This table holds the calculated Fermi velocity and density of states near the Fermi level of 8 crystals of space group P4/mmm. The calculations were done in Elk at the WC level. The atomic positions and cell shapes were relaxed with PBEsol first. Keep in mind that the mean atomic mass comes from the chemical formula, not from the calculations.

```
crystal  mean atomic mass (u)  mean Fermi velocity (×10⁵ m/s)  DOS within 0.2 eV of the Fermi level (states/eV per atom)
TaNbMo2                   116                            7.41                                                        0.6
HfTaC2                     96                            7.96                                                        0.3
TaNbC2                     74                            8.65                                                        0.3
MgRu                       63                            3.67                                                        1.4
TiGa                       59                            4.28                                                        0.7
AlGaCo2                    54                            2.57                                                        0.5
ZrTiN2                     42                            7.49                                                        0.4
Al2Cu                      39                           10.85                                                        0.3
```

The density of states near the Fermi level and the Fermi velocity tend to move in opposite directions: where the density of states near the Fermi level is higher, the Fermi velocity is usually lower. An exception: TiGa has a density of states near the Fermi level of 0.7 states/eV per atom and AlGaCo2 one of 0.5 states/eV per atom, so the density of states near the Fermi level of TiGa is higher. Even so, the Fermi velocity of TiGa (4.28 ×10⁵ m/s) is higher than that of AlGaCo2 (2.57 ×10⁵ m/s). The Fermi velocity is highest for Al2Cu (10.85 ×10⁵ m/s) and lowest for AlGaCo2 (2.57 ×10⁵ m/s).